Below are calculated density, volume per atom and net spin moment per atom for 11 crystals that contain calcium. The method throughout is PBE, and the code is GPAW. We list the mean atomic mass for reference only, since it comes from the formula and not from the calculations.

```
crystal,structure,density (g/cm³),mean atomic mass (u),volume per atom (Å³),net moment per atom (μB)
CaMg4Mn,P-6m2,2.2,32.0,24.483,0.639
CaTiBePb2,P4/nmm,7.2,102.3,23.614,0.281
CaVS3,P4mm,2.7,37.4,22.765,0.202
CaNbFePbO6,F-43m,6.4,49.2,12.783,0.496
CaRu2PbO6,I-42m,7.5,54.5,12.118,0.332
CaFeO2,P4/mmm,4.4,32.0,12.021,0.764
CaFe4O8,R-3m,4.2,30.1,11.784,0.462
CaCo4O8,R-3m,4.4,31.1,11.717,0.154
CaFe2O4,P-1,4.4,30.8,11.540,0.023
CaNiO2,R-3m,4.8,32.7,11.335,0.500
CaMnO3,Pnma,4.4,28.6,10.695,0.600
```

As far as this table goes, the net spin moment per atom and the density are not related in any obvious way.